## Crystals of space group Imm2: density, mean nearest-neighbour distance, lattice parameter b and density of states at the Fermi level

The table lists the density, mean nearest-neighbour distance, lattice parameter b and density of states at the Fermi level of 7 crystals of space group Imm2, calculated with PBE in the unnamed plane-wave code.

```
crystal   density (g/cm³)  mean nearest-neighbour distance (Å)  b (Å)  DOS at the Fermi level (states/eV per atom)
BaMnPbBi            7.633                                 3.13   4.64                                         0.68
VZnNi               7.724                                 2.53   3.84                                         0.88
VNiAg               8.712                                 2.58   3.64                                         0.80
BaMnPbAs            6.871                                 2.93   4.37                                         0.53
BaMnPbSb            6.800                                 3.08   4.57                                         0.67
VNiAu              12.252                                 2.60   3.64                                         0.79
VNiCu               8.076                                 2.52   3.67                                         0.71
```

The density of states at the Fermi level is highest for VZnNi (0.88 states/eV per atom) and lowest for BaMnPbAs (0.53 states/eV per atom). Where the density of states at the Fermi level is higher, the density is mostly higher too.

VZnNi departs from this pattern relative to VNiAu. Its density of states at the Fermi level is higher, 0.88 states/eV per atom against 0.79 states/eV per atom, while its density is lower, 7.724 g/cm³ against 12.252 g/cm³. Although their densities of states at the Fermi level are close (0.80 states/eV per atom for VNiAg, 0.79 states/eV per atom for VNiAu), the density of VNiAg is 8.712 g/cm³ and that of VNiAu is 12.252 g/cm³.